A look at the mean nearest-neighbour distance and density of crystals that contain cobalt

I ran EAM calculations in LAMMPS for 6 crystals that contain cobalt, and the table collects the resulting mean nearest-neighbour distance and density. No calculation lies behind the mean atomic mass. The formula fixes it.

```
crystal        structure  mean nearest-neighbour distance (Å)  density (g/cm³)  mean atomic mass (u)
Al5CoNi4          P4/mmm                                2.451              6.2                    43
Co3Ni4Cu3           P3m1                                2.504              8.8                    60
Fe2Co6Ni6PdPt      I-42m                                2.505             10.1                    70
FeCo5NiPt           Immm                                2.520             11.1                    76
Ta4CoNi           P4/nmm                                2.535             13.9                   140
Fe3CoCuPd           Amm2                                2.553              8.9                    66
```

The mean nearest-neighbour distances range from 2.451 Å for Al5CoNi4 up to 2.553 Å for Fe3CoCuPd. Crystals with a larger mean nearest-neighbour distance mostly turn out to have a higher density as well. The tendency does not hold for Fe3CoCuPd compared with FeCo5NiPt. Although the mean nearest-neighbour distance of Fe3CoCuPd is larger (2.553 Å against 2.520 Å), its density, 8.9 g/cm³, is lower than the 11.1 g/cm³ of FeCo5NiPt.